**Sheets that contain selenium: layer spacing, ionisation energy and effective hole mass**

This brief covers 12 sheets that contain selenium. Their layer spacing, ionisation energy and effective hole mass were calculated with r2SCAN+D3(BJ), run in VASP.

| crystal | form | layer spacing (Å) | ionisation energy (eV) | hole mass (mₑ) |
|---|---|---|---|---|
| Sb2Te2Se | 2 layers | 10.1003 | 5.0 | 1.7 |
| ZrSn3Se8 | 2 layers | 6.2306 | 6.4 | 0.5 |
| Hf3SeS5 | 2 layers | 5.9775 | 6.5 | 0.3 |
| InSe | 4 layers | 4.6560 | 5.7 | 0.9 |
| HfSe2 | 2 layers | 6.2237 | 5.9 | 0.2 |
| WSeS | 4 layers | 6.3442 | 4.7 | 0.7 |
| MoSe2 | 2 layers | 6.4350 | 5.4 | 1.3 |
| Mo2TeSe2S | 2 layers | 7.0393 | 5.5 | 1.8 |
| ZrHf4Se10 | 2 layers | 6.2191 | 5.9 | 0.2 |
| ZrSeS | 2 layers | 6.0839 | 6.2 | 0.2 |
| GeAsSe | 3 layers | 5.9941 | 5.9 | 1.2 |
| MoTeSe | 4 layers | 6.7551 | 5.1 | 0.8 |

Hf3SeS5 has the highest ionisation energy (6.5 eV), while WSeS has the lowest ionisation energy (4.7 eV). The layer spacing and the ionisation energy broadly run in opposite directions: crystals with a larger layer spacing generally have a lower ionisation energy. ZrSn3Se8 and InSe run against this: ZrSn3Se8 has the larger layer spacing (6.2306 Å against 4.6560 Å), yet its ionisation energy is higher, 6.4 eV against 5.7 eV. Another exception is Mo2TeSe2S. Although it has a larger layer spacing than WSeS (7.0393 Å compared with 6.3442 Å), its ionisation energy of 5.5 eV is higher than the 4.7 eV found for WSeS. Of the entries, 3 contain tellurium. Their mean ionisation energy is 5.2 eV, compared with 5.8 eV for the others. The layer spacing is almost equal for ZrSn3Se8 and WSeS, at 6.2306 Å and 6.3442 Å, yet their ionisation energy differs clearly, 6.4 eV against 4.7 eV.